The table below gives distance to the site's neighbours and change in volume per atom for 11 point defects in crystals that contain sulfur. All values were obtained from r2SCAN+D3(BJ) calculations carried out in the unnamed plane-wave code.

\begin{tabular}{lrrrr}
\hline
crystal & crystal structure & defect & mean distance to neighbours (Å) & change in volume (\%) \\
\hline
Zr3Se4S2 & P-3m1 & N-doped, cell of 36 atoms & 2.079 & -2.02 \\
W2Mo2TeS7 & P3m1 & P-doped, cell of 36 atoms & 2.411 & -0.56 \\
WMoS4 & Cm & P-doped, cell of 36 atoms & 2.424 & -0.92 \\
MoTeS & R3m & 25\% As & 2.519 & -0.48 \\
Hf2TeSeS2 & P3m1 & 12.5\% Sc & 2.538 & -0.05 \\
Nb2WMoS8 & Pmm2 & Se-doped, cell of 24 atoms & 2.562 & 0.96 \\
Bi2S2O & P4/nmm & 5\% P & 2.564 & 0.30 \\
TaMoSe2S2 & P-6m2 & Cl-doped, cell of 24 atoms & 2.577 & 0.37 \\
HfSn3S8 & Cm & Sb-doped, cell of 24 atoms & 2.608 & 0.11 \\
HfSn2SeS5 & P3m1 & Cl-doped, cell of 36 atoms & 2.737 & 0.03 \\
In2S3 & R-3c & Bi-doped, cell of 30 atoms & 2.927 & 3.57 \\
\hline
\end{tabular}

The distance to the site's neighbours and the change in volume per atom broadly rise together: a larger distance to the site's neighbours usually goes with a larger change in volume per atom. Compared with Se-doped Nb2WMoS8, Cl-doped HfSn2SeS5 has a larger distance to the site's neighbours (2.737 Å versus 2.562 Å) but a change in volume per atom that is smaller (0.03 % versus 0.96 %), contrary to the general tendency. Of all entries, Bi-doped In2S3 shows the largest distance to the site's neighbours and N-doped Zr3Se4S2 the smallest, at 2.927 Å and 2.079 Å respectively.